## Table of maximum gap near the Fermi level and defect formation energy: point defects in crystals that contain antimony

The following 11 point defects in crystals that contain antimony were calculated with r2SCAN+rVV10 in VASP, and the table reports their maximum gap near the Fermi level and defect formation energy.

```json
[
  {"crystal": "Ge2Sb2Te5", "crystal structure": "P-3m1", "defect": "Sb-on-Ge antisite, cell of 36 atoms", "max. gap near the Fermi level (eV)": 0.22, "defect formation energy (eV)": 0.416},
  {"crystal": "GeSb2S4", "crystal structure": "R3m", "defect": "Sb vacancy (site 2 of 2), cell of 27 atoms", "max. gap near the Fermi level (eV)": 0.28, "defect formation energy (eV)": 0.524},
  {"crystal": "GeSb4Te7", "crystal structure": "P-3m1", "defect": "Ge-on-Sb antisite (site 1 of 2), cell of 36 atoms", "max. gap near the Fermi level (eV)": 0.29, "defect formation energy (eV)": 0.397},
  {"crystal": "GeBiSbTe4", "crystal structure": "R3m", "defect": "Sb vacancy, cell of 27 atoms", "max. gap near the Fermi level (eV)": 0.33, "defect formation energy (eV)": 1.236},
  {"crystal": "Ge2BiSbTe5", "crystal structure": "R3m", "defect": "F interstitial, cell of 37 atoms", "max. gap near the Fermi level (eV)": 0.33, "defect formation energy (eV)": -2.166},
  {"crystal": "GeSb2Te4", "crystal structure": "R3m", "defect": "Sb vacancy (site 2 of 2), cell of 27 atoms", "max. gap near the Fermi level (eV)": 0.38, "defect formation energy (eV)": 0.783},
  {"crystal": "GeBi3SbSe7", "crystal structure": "P3m1", "defect": "Sb-on-Se antisite (site 5 of 7), cell of 36 atoms", "max. gap near the Fermi level (eV)": 0.43, "defect formation energy (eV)": 1.682},
  {"crystal": "GeBiSb3Se7", "crystal structure": "P3m1", "defect": "Se vacancy (site 5 of 7), cell of 35 atoms", "max. gap near the Fermi level (eV)": 0.52, "defect formation energy (eV)": 1.544},
  {"crystal": "GeBiSb3Te7", "crystal structure": "P3m1", "defect": "Sb vacancy (site 3 of 3), cell of 35 atoms", "max. gap near the Fermi level (eV)": 0.53, "defect formation energy (eV)": 1.467},
  {"crystal": "ScGe2SbTe5", "crystal structure": "P3m1", "defect": "Sb-on-Sc antisite, cell of 36 atoms", "max. gap near the Fermi level (eV)": 0.56, "defect formation energy (eV)": 3.121},
  {"crystal": "Al4Sb2AsP", "crystal structure": "R3m", "defect": "Sb-on-P antisite, cell of 32 atoms", "max. gap near the Fermi level (eV)": 0.61, "defect formation energy (eV)": 0.790}
]
```

Crystals with a higher defect formation energy tend to have a larger maximum gap near the Fermi level as well, although the trend is not without exceptions. A case that does not fit is the comparison of the Sb-on-Se antisite in GeBi3SbSe7 (defect formation energy 1.682 eV, maximum gap near the Fermi level 0.43 eV) with the Sb-on-P antisite in Al4Sb2AsP (defect formation energy 0.790 eV, maximum gap near the Fermi level 0.61 eV), where the higher defect formation energy is accompanied by a smaller maximum gap near the Fermi level.

The highest defect formation energy in the table belongs to the Sb-on-Sc antisite in ScGe2SbTe5 (3.121 eV), and the lowest to the F interstitial in Ge2BiSbTe5 (-2.166 eV). The Sb vacancy in GeSb2Te4 and the Sb-on-P antisite in Al4Sb2AsP have nearly the same defect formation energy (0.783 eV and 0.790 eV) but clearly different maximum gaps near the Fermi level (0.38 eV and 0.61 eV). The energies listed are those of neutral defects, taking the pure elements as the source and sink of the exchanged atoms.